Change in volume per atom and substitution energy of point defects in crystals that contain oxygen

Below are the change in volume per atom and substitution energy of 11 point defects in crystals that contain oxygen. All values come from PBEsol calculations run in the unnamed plane-wave code.

```
crystal	crystal structure	defect	change in volume (%)	substitution energy (eV)
CaCuO2	P4/mmm	F-doped, cell of 32 atoms	0.9	-1.21
Ba2CuO3	Immm	S-doped, cell of 30 atoms	4.0	2.26
MgZn2O3	P3m1	Li-doped, cell of 48 atoms	-0.7	0.64
La2O3	P-3m1	V-doped, cell of 45 atoms	-0.7	4.18
Al2O3	C2/m	Er-doped, cell of 60 atoms	2.2	1.41
Zr3O	P6_322	Se-doped, cell of 24 atoms	5.0	4.30
SrTiO3	I4/mcm	Re-doped, cell of 40 atoms	-1.1	10.59
PbO2	Pnma	Sn-doped, cell of 24 atoms	-1.6	-2.18
IrO2	P4_2/mnm	Lu-doped, cell of 24 atoms	3.6	-5.65
SnO2	Pbcn	As-doped, cell of 24 atoms	8.8	6.12
RuO2	P4_2/mnm	H-doped, cell of 24 atoms	-0.9	2.53
```

At 8.8 %, the change in volume per atom of As-doped SnO2 is the largest in the table. The smallest is that of Sn-doped PbO2, at -1.6 %. The substitution energy and the change in volume per atom show no clear relation in this table.